# Density of states near the Fermi level and work function across a set of films with (110) faces

Below, 14 films with (110) faces are compared by their density of states near the Fermi level and work function, each calculated with LDA as implemented in GPAW. The geometries were taken from an earlier relaxation carried out with PBEsol.

<table>
<tr><th>crystal</th><th>crystal structure</th><th>film</th><th>DOS within 0.2 eV of the Fermi level (states/eV per atom)</th><th>work function (eV)</th></tr>
<tr><td>YAl(110)</td><td>CsCl type</td><td>12.6 Å</td><td>0.53</td><td>3.70</td></tr>
<tr><td>Ti2C(110)</td><td>Fd-3m</td><td>4.3 Å</td><td>0.61</td><td>4.04</td></tr>
<tr><td>InN(110)</td><td>rock salt</td><td>11.5 Å</td><td>0.18</td><td>4.76</td></tr>
<tr><td>Ta(110)</td><td>bcc</td><td>4.6 Å</td><td>1.47</td><td>4.86</td></tr>
<tr><td>HfRu(110)</td><td>CsCl type</td><td>6.8 Å</td><td>0.65</td><td>4.69</td></tr>
<tr><td>Al2NiRh(110)</td><td>P4/mmm</td><td>10.4 Å</td><td>0.47</td><td>4.99</td></tr>
<tr><td>AgAu2Sn3(110)</td><td>–</td><td>15 Å, Ag at the surface</td><td>0.45</td><td>4.41</td></tr>
<tr><td>Al3Rh(110)</td><td>P4/mmm</td><td>6.0 Å</td><td>0.63</td><td>4.69</td></tr>
<tr><td>FePt(110)</td><td>P4/mmm</td><td>5.7 Å</td><td>1.06</td><td>5.39</td></tr>
<tr><td>W3SO5(110)</td><td>–</td><td>10 Å, S at the surface</td><td>0.43</td><td>5.01</td></tr>
<tr><td>HfTiSi4(110)</td><td>F222</td><td>6.3 Å</td><td>0.56</td><td>4.25</td></tr>
<tr><td>Nb2CN(110)</td><td>P4/mmm</td><td>8.8 Å</td><td>0.51</td><td>3.78</td></tr>
<tr><td>AlNi(110)</td><td>CsCl type</td><td>12.2 Å</td><td>0.44</td><td>4.99</td></tr>
<tr><td>YCu(110)</td><td>CsCl type</td><td>7.3 Å</td><td>0.87</td><td>3.47</td></tr>
</table>

Knowing the work function of a crystal here tells us little about its density of states near the Fermi level. At one end of the range sits Ta(110), with a density of states near the Fermi level of 1.47 states/eV per atom. At the other end is InN(110), with 0.18 states/eV per atom.